Listed below are the elastic constant C11, maximum zone-centre phonon frequency without LO shift and minimum optical phonon frequency of 12 crystals that contain indium. All values were obtained from calculations with r2SCAN+D3(BJ) in the unnamed plane-wave code.

```
crystal,structure,C11 (GPa),"max. phonon at Γ, no LO shift (cm⁻¹)",min. optical phonon at Γ (cm⁻¹)
InSbTeSe2,R3m,80.35,197,42
In2TeSe,R3m,62.53,214,37
In4Se3S,P3m1,71.91,267,18
YSc2InN4,I4/mmm,352.73,553,138
YInO3,R32,276.42,599,140
GaInN2,R-3m,377.01,602,132
YScInN3,P3m1,369.16,612,110
ScGaIn2O6,R3,329.51,645,142
Sc3In2N5,I4/mmm,410.72,647,113
ZnGaIn3CdO8,R3m,247.78,663,84
LuInCu2O4,P-3m1,197.61,746,31
GaInCu2O4,P-3m1,205.84,749,43
```

As a rule, the crystals with the higher minimum optical phonon frequency are also those with the higher elastic constant C11. This does not hold for ScGaIn2O6 and Sc3In2N5. The minimum optical phonon frequency of ScGaIn2O6 is higher (142 cm⁻¹ against 113 cm⁻¹), but its elastic constant C11 is lower (329.51 GPa against 410.72 GPa). Of the crystals listed, Sc3In2N5 has the highest elastic constant C11, at 410.72 GPa, and In2TeSe the lowest, at 62.53 GPa.